### Computed mean nearest-neighbour distance and formation energy for crystals that contain aluminium

The table below lists the mean nearest-neighbour distance and formation energy of 12 crystals that contain aluminium, all calculated with PBEsol in VASP 6.6.1.

```
crystal      structure  mean nearest-neighbour distance (Å)  formation energy (eV/atom)
MgAlGaO4            Cm                                1.901                      -2.653
V3AlC2        P6_3/mmc                                2.121                      -0.598
Hf5NbAl2C4        P3m1                                2.343                      -0.832
Al4Co3Ni            R3                                2.372                      -0.491
Al3Ga2InAs6       P3m1                                2.473                      -0.332
Al8Cu3Rh            C2                                2.494                      -0.309
Al4FeHgSe8       F-43m                                2.508                      -0.622
Al2NiRu           P4mm                                2.521                      -0.672
AlCo2Rh           Pmmm                                2.525                      -0.198
Al2InSb2As        P3m1                                2.592                      -0.155
Ti2Al         P6_3/mmc                                2.648                      -0.313
Al2WMo3           P2/m                                2.679                      -0.019
```

The largest mean nearest-neighbour distance in the table belongs to Al2WMo3 (2.679 Å), the smallest to MgAlGaO4 (1.901 Å). If the crystals are compared in pairs, the one with the higher formation energy mostly has the larger mean nearest-neighbour distance too. The trend does not hold for Al4Co3Ni and Al2NiRu. With -0.491 eV/atom, Al4Co3Ni has the higher formation energy (against -0.672 eV/atom for Al2NiRu), but its mean nearest-neighbour distance is smaller: 2.372 Å against 2.521 Å. Another case of this kind is Al3Ga2InAs6 compared with Al4FeHgSe8. Although the formation energy of Al3Ga2InAs6 (-0.332 eV/atom) is higher than that of Al4FeHgSe8 (-0.622 eV/atom), the mean nearest-neighbour distance of Al3Ga2InAs6 (2.473 Å) is smaller than that of Al4FeHgSe8 (2.508 Å).